### Calculated electronic permittivity, Young's modulus and bulk modulus of crystals that contain aluminium

The table lists the electronic permittivity, Young's modulus and bulk modulus of 11 crystals that contain aluminium. All values were calculated with PBEsol in VASP.

| crystal | electronic relative permittivity | Young's modulus (GPa) | bulk modulus (GPa) |
|---|---|---|---|
| Al6MoO12 (R-3) | 4.73 | 302.6 | 228 |
| AlB3N4 (Amm2) | 4.75 | 522.3 | 308 |
| Ba2NbAlO6 (Fm-3m) | 4.94 | 260.9 | 174 |
| ScAlCu2O4 (P2/m) | 6.01 | 161.1 | 162 |
| Al2CdS4 (spinel) | 6.49 | 92.1 | 87 |
| AlAgSeS (I2_12_12_1) | 6.71 | 35.9 | 67 |
| Al2CS (P3m1) | 7.23 | 147.7 | 95 |
| Al6AsP5 (Cm) | 8.52 | 113.9 | 84 |
| ScAlIn2N4 (Cm) | 8.55 | 291.7 | 198 |
| Al3AsP2 (I-4m2) | 8.72 | 111.0 | 82 |
| Al4As3P (Cm) | 9.25 | 100.8 | 76 |

The electronic permittivity and the bulk modulus tend to move in opposite directions. A higher electronic permittivity usually goes with a lower bulk modulus. ScAlIn2N4 and Al2CdS4 go against this trend. ScAlIn2N4 has the higher electronic permittivity of the two, 8.55 against 6.49. Yet its bulk modulus is higher: 198 GPa against 87 GPa. Of all crystals here, Al4As3P has the highest electronic permittivity, with 9.25. At the other end is Al6MoO12, with 4.73. A mean electronic permittivity of 8.83 holds for the 3 crystals that contain arsenic. The other crystals have a mean electronic permittivity of 6.18.